Listed below are 16 crystals of space group Amm2 with their formation energy and volume per atom. The values were calculated in SevenNet at the SevenNet-l3i5 level.

<table>
<tr><th>crystal</th><th>formation energy (eV/atom)</th><th>volume per atom (Å³)</th></tr>
<tr><td>SiSn</td><td>0.15</td><td>27.783</td></tr>
<tr><td>Cu4AgAu3Sn4</td><td>-0.06</td><td>18.821</td></tr>
<tr><td>Ga4Sb3As</td><td>-0.17</td><td>27.876</td></tr>
<tr><td>Pd2Pt4Ge3</td><td>-0.46</td><td>15.805</td></tr>
<tr><td>Ni4Pt2Si3</td><td>-0.60</td><td>12.889</td></tr>
<tr><td>Zr2HfVN2</td><td>-1.09</td><td>14.562</td></tr>
<tr><td>BaTiSe3</td><td>-1.46</td><td>26.615</td></tr>
<tr><td>Ba3HfPb2O9</td><td>-2.26</td><td>15.945</td></tr>
<tr><td>LaTaPb2O6</td><td>-2.26</td><td>18.654</td></tr>
<tr><td>Mg2ZrTiO6</td><td>-2.73</td><td>14.040</td></tr>
<tr><td>KScTi2O6</td><td>-2.89</td><td>12.356</td></tr>
<tr><td>BaCaZr2O6</td><td>-3.18</td><td>14.872</td></tr>
<tr><td>Zr2HfTiO8</td><td>-3.22</td><td>11.270</td></tr>
<tr><td>Sr2ZrHfO6</td><td>-3.28</td><td>14.546</td></tr>
<tr><td>ZrHf2TiO8</td><td>-3.28</td><td>11.151</td></tr>
<tr><td>ZrHf3O8</td><td>-3.45</td><td>11.386</td></tr>
</table>

Where the formation energy was higher, the volume per atom was usually larger too. One counterexample was Ni4Pt2Si3, whose formation energy of -0.60 eV/atom was higher than that of BaCaZr2O6, at -3.18 eV/atom. Its volume per atom, 12.889 Å³, was nevertheless smaller than the 14.872 Å³ found for BaCaZr2O6. Of the crystals in the table, SiSn had the highest formation energy, at 0.15 eV/atom, and ZrHf3O8 the lowest, at -3.45 eV/atom.